### Crystals with the half-Heusler structure: lattice parameter a, Fermi velocity and minimum optical phonon frequency

For 7 crystals with the half-Heusler structure we ran HSEsol calculations in the unnamed plane-wave code. The table shows the resulting lattice parameter a, Fermi velocity and minimum optical phonon frequency. The mean atomic mass column is not computed by the method. It is fixed by the formula of each crystal.

| crystal | a (Å) | mean Fermi velocity (×10⁵ m/s) | mean atomic mass (u) | min. optical phonon at Γ (cm⁻¹) |
|---|---|---|---|---|
| InAuSn | 6.5671 | 12.77 | 143.5 | 117 |
| InCuSn | 6.3105 | 13.15 | 99.0 | 119 |
| InNiSn | 6.0909 | 12.68 | 97.4 | 147 |
| PtRhSi | 5.5623 | 11.34 | 108.7 | 228 |
| PdPtSi | 5.6342 | 7.55 | 109.9 | 186 |
| CoPtSi | 5.4044 | 9.62 | 94.0 | 258 |
| PtSiGe | 5.8305 | 11.03 | 98.6 | 70 |

The minimum optical phonon frequency ranges from 70 cm⁻¹ for PtSiGe up to 258 cm⁻¹ for CoPtSi. Crystals with a larger lattice parameter a tend to have a lower minimum optical phonon frequency, though not in every case. Not every pair follows this. For InCuSn the lattice parameter a is 6.3105 Å and the minimum optical phonon frequency is 119 cm⁻¹. For PtSiGe they are 5.8305 Å and 70 cm⁻¹. So the larger lattice parameter a here comes with the higher minimum optical phonon frequency. The mean minimum optical phonon frequency is 186 cm⁻¹ for the 4 crystals that contain platinum and 128 cm⁻¹ for all others.